The table below holds volume per atom and degree of spin polarisation near the Fermi level for 9 crystals of three elements. All values were calculated with PBE using the unnamed plane-wave code.

| crystal | volume per atom (Å³) | degree of spin polarisation (%) |
|---|---|---|
| Eu3BiP (P-6m2) | 39.597 | 97.6 |
| Eu3CdO4 (Pm-3m) | 16.002 | 92.6 |
| BaVS3 (P6_3/mmc) | 22.351 | 81.7 |
| SrVS3 (P6_3/mmc) | 20.995 | 79.2 |
| CoNi6Pt (P4/mmm) | 11.572 | 72.8 |
| Al2FeB6 (R-3m) | 8.203 | 72.4 |
| Mn3FeP4 (Pm) | 11.792 | 51.9 |
| MnFeNi (I4mm) | 11.226 | 47.0 |
| VWSi2 (Pmc2_1) | 13.870 | 15.1 |

Range of degree of spin polarisation near the Fermi level: from 15.1 % for VWSi2 to 97.6 % for Eu3BiP. In most rows a higher degree of spin polarisation near the Fermi level goes with a larger volume per atom. Al2FeB6 vs VWSi2: the degree of spin polarisation near the Fermi level of Al2FeB6 is higher (72.4 % vs 15.1 %), its volume per atom smaller (8.203 Å³ vs 13.870 Å³). Contrary to the trend.